The table lists the lattice parameter a and band gap of 13 crystals of space group Fm-3m. All values were calculated with PBEsol+D3(BJ) in SIESTA.

<table>
<tr><th>crystal</th><th>a (Å)</th><th>band gap (eV)</th></tr>
<tr><td>BaSrGe2O6</td><td>7.72</td><td>0.000</td></tr>
<tr><td>Sr6SnPbO2</td><td>10.08</td><td>0.000</td></tr>
<tr><td>Cs2CuBiF6</td><td>8.89</td><td>1.158</td></tr>
<tr><td>MgZn7O8</td><td>8.43</td><td>1.363</td></tr>
<tr><td>Cs2InBiF6</td><td>9.55</td><td>1.583</td></tr>
<tr><td>CsTlF3</td><td>9.43</td><td>1.586</td></tr>
<tr><td>CsInF3</td><td>9.26</td><td>2.344</td></tr>
<tr><td>Cs2AgBiF6</td><td>9.23</td><td>2.487</td></tr>
<tr><td>Cs2InTlF6</td><td>9.33</td><td>3.591</td></tr>
<tr><td>Rb2KAsF6</td><td>8.94</td><td>4.534</td></tr>
<tr><td>KSbF6</td><td>8.98</td><td>4.809</td></tr>
<tr><td>Cs2NaBiF6</td><td>9.03</td><td>4.982</td></tr>
<tr><td>Cs2NaLaCl6</td><td>10.73</td><td>5.027</td></tr>
</table>

The lattice parameter a ranged from 7.72 Å for BaSrGe2O6 to 10.73 Å for Cs2NaLaCl6. The lattice parameter a and the band gap showed no clear relation in this table.